We look at 10 crystals of space group R-3m. The table gives their elastic constant C33, minimum optical phonon frequency and transverse speed of sound. The values were calculated in UPET 0.3.1 with PET-OMat-S. The mean atomic mass is not a calculated result. It follows from the formula.

| crystal | C33 (GPa) | min. optical phonon at Γ (cm⁻¹) | transverse speed of sound (km/s) | mean atomic mass (u) |
|---|---|---|---|---|
| Pb2TeS | 53.23 | 20 | 1.6 | 143.5 |
| Cu4GeTe5 | 93.82 | -38 | 1.8 | 96.5 |
| CuPTe2 | 82.76 | -44 | 2.1 | 87.4 |
| LaNdH6 | 186.25 | 56 | 2.3 | 36.1 |
| Nb2SiC | 207.40 | 163 | 2.4 | 56.5 |
| Ta2Nb3N5 | 300.31 | 64 | 2.5 | 71.1 |
| ZnFe6Si | 305.73 | 136 | 2.7 | 53.6 |
| Zr3Hf3N8 | 336.17 | 65 | 3.0 | 65.8 |
| Al4NiRhRu2 | 343.01 | 147 | 3.8 | 59.0 |
| Zr4HfC2N3 | 398.51 | 85 | 4.3 | 60.9 |

- Of all the crystals, Zr4HfC2N3 has the highest elastic constant C33. It is 398.51 GPa. At the other end stands Pb2TeS, with 53.23 GPa.
- As a rule, the elastic constant C33 is higher in the crystals whose transverse speed of sound is higher. The rule is not strict.
- Compare CuPTe2 and Cu4GeTe5. The transverse speed of sound is higher for CuPTe2, 2.1 km/s against 1.8 km/s. Still, the elastic constant C33 of CuPTe2 is lower, 82.76 GPa against 93.82 GPa.

Negative entries in the phonon table are not negative frequencies. They stand for imaginary frequencies. An imaginary frequency shows that the structure is not stable in this form.